This table holds formation energy, density and mean nearest-neighbour distance for 14 crystals of space group P4/mmm. The calculations used PBEsol as implemented in SIESTA.

\begin{tabular}{lrrr}
\hline
crystal & formation energy (eV/atom) & density (g/cm³) & mean nearest-neighbour distance (Å) \\
\hline
Hf2CN & -1.677 & 13.42 & 2.2785 \\
LiCu4Bi2P & 0.121 & 7.16 & 2.4792 \\
CsSn4As3 & -0.099 & 5.37 & 3.0364 \\
Sr2Ti2O5 & -3.163 & 5.05 & 2.1131 \\
ScNbPb2O6 & -2.434 & 8.06 & 2.1422 \\
Sr2LaNbO6 & -2.862 & 5.26 & 2.2454 \\
ScPb2BiO6 & -1.602 & 8.76 & 2.2101 \\
LaHfN2 & -1.581 & 9.73 & 2.4454 \\
LiCu4Sb2P & 0.085 & 5.64 & 2.4558 \\
CdPt & -0.323 & 15.30 & 2.8312 \\
Ba2HfTiO6 & -3.560 & 7.35 & 2.1675 \\
HfZnBi & 0.020 & 11.43 & 3.0311 \\
Hf2ZnPd & -0.422 & 12.65 & 2.8254 \\
BaTa2PbO6 & -2.682 & 9.96 & 2.1965 \\
\hline
\end{tabular}

CsSn4As3 has the largest mean nearest-neighbour distance, at 3.0364 Å. Sr2Ti2O5 has the smallest mean nearest-neighbour distance, at 2.1131 Å. The mean nearest-neighbour distance and the formation energy mostly go together: a larger mean nearest-neighbour distance usually means a higher formation energy. Compare CsSn4As3 and LiCu4Bi2P. CsSn4As3 has a larger mean nearest-neighbour distance (3.0364 Å, against 2.4792 Å for LiCu4Bi2P), but a lower formation energy (−0.099 eV/atom, against 0.121 eV/atom).